## Table of maximum atomic spin moment, gap between filled and empty levels and substitution energy for gold-doped crystals

Table lists 9 gold-doped crystals with maximum atomic spin moment, gap between filled and empty levels and substitution energy, calculated with r2SCAN in VASP.

| crystal | crystal structure | defect | max. spin moment of an atom (μB) | gap between filled and empty levels (eV) | substitution energy (eV) |
|---|---|---|---|---|---|
| BeSe | zinc blende | Au-doped, cell of 54 atoms | 0.21 | 0.000 | 3.306 |
| BeTeO4 | I-4 | Au-doped, cell of 30 atoms | 0.52 | 0.885 | 7.345 |
| Al2O3 | R-3c | Au-doped, cell of 40 atoms | 0.91 | 1.272 | 10.934 |
| Rb2MnS2 | Ibam | Au-doped, cell of 30 atoms | 4.29 | 0.000 | 2.212 |
| Si3N4 | P31c | Au-doped, cell of 28 atoms | 0.37 | 0.015 | 10.311 |
| Ca2SnO4 | Pbam | Au-doped, cell of 28 atoms | 0.34 | 0.585 | 5.854 |
| CaMgF4 | I4_1md | Au-doped, cell of 24 atoms | 0.68 | 1.205 | 9.937 |
| Ti2MnNiO6 | R3 | Au-doped, cell of 40 atoms | 4.38 | 0.000 | 3.852 |
| MgIn4HgS8 | F-43m | Au-doped, cell of 56 atoms | 0.21 | 0.000 | 1.381 |

Where the substitution energy is higher, the gap between filled and empty levels is mostly larger too. Exception: Au-doped Si3N4 has the higher substitution energy (10.311 eV vs 7.345 eV for Au-doped BeTeO4), but its gap between filled and empty levels is smaller (0.015 eV vs 0.885 eV).

Defect energies: neutral defects, atoms exchanged with the pure elements.